How films with (100) faces compare: surface energy, ionisation energy and minimum direct gap

Here are 15 films with (100) faces with their surface energy, ionisation energy and minimum direct gap. None of these numbers were measured. They come from r2SCAN calculations run in VASP.

```
crystal	crystal structure	film	surface energy (J/m²)	ionisation energy (eV)	minimum direct gap (eV)
GaAlAs2(100)	Pmn2_1	12.2 Å	0.8	5.4	1.3
In3As2P(100)	Imm2	6.4 Å	0.7	5.2	1.2
TiO2(100)	rutile	11.5 Å	1.0	8.0	2.5
Al2BAsP2(100)	Imm2	7.3 Å	1.0	5.8	1.3
GaIn4Sb5(100)	I-4m2	4.6 Å	0.4	5.0	1.0
Zn5TeSe2S2(100)	Imm2	6.0 Å	0.4	5.4	1.9
Ag2S3(100)	Fdd2	12.0 Å	0.5	5.6	1.3
AlGa4As4P(100)	Imm2	8.0 Å	0.8	5.4	1.4
SrCl2(100)	Pnnm	13.2 Å	0.3	7.8	5.7
TlS(100)	I4/mcm	11.5 Å	0.2	5.9	1.5
Ga3As2P(100)	I-4m2	8.0 Å	0.8	5.3	1.7
Pb2SeS(100)	P4/nmm	8.6 Å	0.3	4.7	1.5
MgZn4S5(100)	Imm2	3.8 Å	0.5	6.5	3.5
SiO2(100)	P4_12_12	10.1 Å	2.2	7.0	3.0
Ag2S(100)	P4_32_12	4.5 Å	0.4	5.1	0.8
```

- TiO2(100) has the highest ionisation energy in the table, at 8.0 eV. Pb2SeS(100) has the lowest, at 4.7 eV.
- As a rule, the ionisation energy goes up with the minimum direct gap. It is a tendency, not a law.
- Ga3As2P(100) and Al2BAsP2(100) go against the trend. The minimum direct gap is 1.7 eV for Ga3As2P(100) and 1.3 eV for Al2BAsP2(100). But the ionisation energy is 5.3 eV for Ga3As2P(100) and 5.8 eV for Al2BAsP2(100), so it is lower for Ga3As2P(100).